This page gives calculated elastic constant C44 and elastic constant C12 for 13 crystals with the Heusler structure. The calculations were done in SevenNet at the SevenNet-l3i5 level.

| crystal | C44 (GPa) | C12 (GPa) |
|---|---|---|
| Ni2RuSn | 63 | 194 |
| CoNi2Si | 97 | 173 |
| LiAg2As | 24 | 75 |
| MnPd2Sb | 20 | 121 |
| AlRu2W | 90 | 231 |
| ZrAlCu2 | 35 | 120 |
| YInCu2 | 29 | 69 |
| MnNi2Sb | 62 | 111 |
| MnNi2Sn | 69 | 137 |
| AgPd2Sn | 44 | 133 |
| MnCo2Sb | 79 | 169 |
| CrAlFe2 | 80 | 173 |
| VAlFe2 | 64 | 187 |

Of all crystals in the table, AlRu2W has the highest elastic constant C12 (231 GPa) and YInCu2 the lowest elastic constant C12 (69 GPa). There is a rough trend that the elastic constant C12 is higher where the elastic constant C44 is higher. MnCo2Sb and Ni2RuSn go the other way. Although the elastic constant C44 of MnCo2Sb (79 GPa) is higher than that of Ni2RuSn (63 GPa), the elastic constant C12 of MnCo2Sb (169 GPa) is lower than that of Ni2RuSn (194 GPa). The 4 crystals that contain aluminium have a mean elastic constant C12 of 178 GPa, the others one of 131 GPa.